The table that follows gathers 8 crystals that contain oxygen together with their band gaps. The values are not measured but calculated, with B3LYP as implemented in Quantum ESPRESSO. Before these calculations, I relaxed the structures with a different method, PBEsol. Note that only the mean atomic mass is not calculated here: it is determined by the formula.

```
crystal	mean atomic mass (u)	band gap (eV)
BaTiO3 (Amm2)	47	4.0
BaO (rock salt)	77	3.7
K2NbVO6 (Fm-3m)	32	2.1
Ti2N2O (Cmc2_1)	28	3.6
LaLuO3 (P3m1)	72	6.1
BaTiO3 (cubic perovskite)	47	3.6
BaSrTi2O6 (Fm-3m)	42	3.6
BaZrO3 (cubic perovskite)	55	5.1
```

A higher mean atomic mass goes, in most cases, with a larger band gap. Consider BaO and BaZrO3. The mean atomic mass is 77 u for BaO and 55 u for BaZrO3, so BaO has the higher mean atomic mass. Its band gap, however, is smaller: 3.7 eV, as against 5.1 eV. No crystal in the table exceeds LaLuO3 in band gap (6.1 eV), and none falls below K2NbVO6 (2.1 eV).